Bulk moduli of crystals with the cubic perovskite structure

The table holds calculated bulk moduli of 8 crystals with the cubic perovskite structure. Method: r2SCAN. Program: the unnamed code. The mean atomic mass follows directly from the formula. It was not calculated.

| crystal | mean atomic mass (u) | bulk modulus (GPa) |
|---|---|---|
| CsPbI3 | 144 | 17 |
| CsHgBr3 | 115 | 28 |
| CsPbCl3 | 89 | 25 |
| PbTiO3 | 61 | 193 |
| CsCdF3 | 60 | 65 |
| CsSrF3 | 56 | 45 |
| KNiF3 | 31 | 89 |
| KMgF3 | 24 | 78 |

The bulk modulus is highest for PbTiO3 (193 GPa) and lowest for CsPbI3 (17 GPa). A higher mean atomic mass mostly goes with a lower bulk modulus.

PbTiO3 and CsSrF3 break the trend. The mean atomic mass is higher for PbTiO3 (61 u) than for CsSrF3 (56 u). The bulk modulus is higher for PbTiO3 (193 GPa) than for CsSrF3 (45 GPa). Of the crystals in the table, 5 contain caesium. Mean bulk modulus of this group: 36 GPa. Mean bulk modulus of the others: 120 GPa.